## Crystals of two elements: bulk modulus and elastic constant C11

This table gives the bulk modulus and elastic constant C11 of 13 crystals of two elements. The values come from r2SCAN calculations run in VASP.

\begin{tabular}{lrrr}
\hline
crystal & structure & bulk modulus (GPa) & C11 (GPa) \\
\hline
MgF2 & rutile & 109.46 & 150.10 \\
AlAg & R-3m & 102.90 & 137.36 \\
Mg3Sb & Cu3Au type & 46.68 & 72.10 \\
SrTe & rock salt & 34.92 & 82.38 \\
WO3 & ReO3 type & 258.09 & 663.03 \\
GeS2 & P3\_121 & 31.96 & 46.95 \\
YHg & CsCl type & 73.55 & 101.71 \\
Au2S & Pn-3m & 79.03 & 81.77 \\
TaB2 & P6/mmm & 316.03 & 616.54 \\
PtRu3 & Cu3Au type & 323.19 & 528.34 \\
YB6 & Pm-3m & 179.62 & 479.87 \\
SrGa2 & P6/mmm & 47.73 & 118.67 \\
CoSn & CsCl type & 134.92 & 211.41 \\
\hline
\end{tabular}

The bulk modulus ranges from 31.96 GPa for GeS2 to 323.19 GPa for PtRu3. As a rule, a higher bulk modulus comes with a higher elastic constant C11. The trend is clear but not strict. Au2S and SrGa2 go against this tendency. Au2S has the higher bulk modulus of the two (79.03 GPa against 47.73 GPa). Yet its elastic constant C11 is lower (81.77 GPa against 118.67 GPa).